**Density of states near the Fermi level and Fermi velocity of crystals of two elements**

For 13 crystals of two elements, the density of states near the Fermi level and Fermi velocity were calculated at the PBEsol level using FLEUR. The results are collected in the following table. The crystal structures were relaxed beforehand with r2SCAN. The mean atomic mass column is derived from the formula of each crystal, not calculated.

```
crystal	DOS within 0.2 eV of the Fermi level (states/eV per atom)	mean atomic mass (u)	mean Fermi velocity (×10⁵ m/s)
TiCo (WC type)	1.3	53.40	2.305
MnSi (CsCl type)	0.9	41.51	4.131
TaPd (R-3m)	0.9	143.69	4.878
VH (rock salt)	0.8	25.98	3.028
CuTe (zinc blende)	0.7	95.57	6.222
MgZr (R-3m)	0.6	57.76	4.245
MoN (WC type)	0.5	54.98	6.292
WMo (CsCl type)	0.5	139.90	6.300
VMo2 (I4/mmm)	0.5	80.95	6.828
NiSb (NiAs type)	0.5	90.23	6.041
TiSi (I-4m2)	0.4	37.98	3.884
AlCu (R-3m)	0.3	45.26	9.435
AlP (WC type)	0.3	28.98	11.765
```

The Fermi velocity ranges from 2.305 ×10⁵ m/s for TiCo to 11.765 ×10⁵ m/s for AlP. As a rule, though not without exception, a crystal with a higher density of states near the Fermi level has a lower Fermi velocity. The trend does not hold for every pair. CuTe has the higher density of states near the Fermi level (0.7 states/eV per atom against 0.4 states/eV per atom), yet its Fermi velocity is higher than that of TiSi (6.222 ×10⁵ m/s against 3.884 ×10⁵ m/s).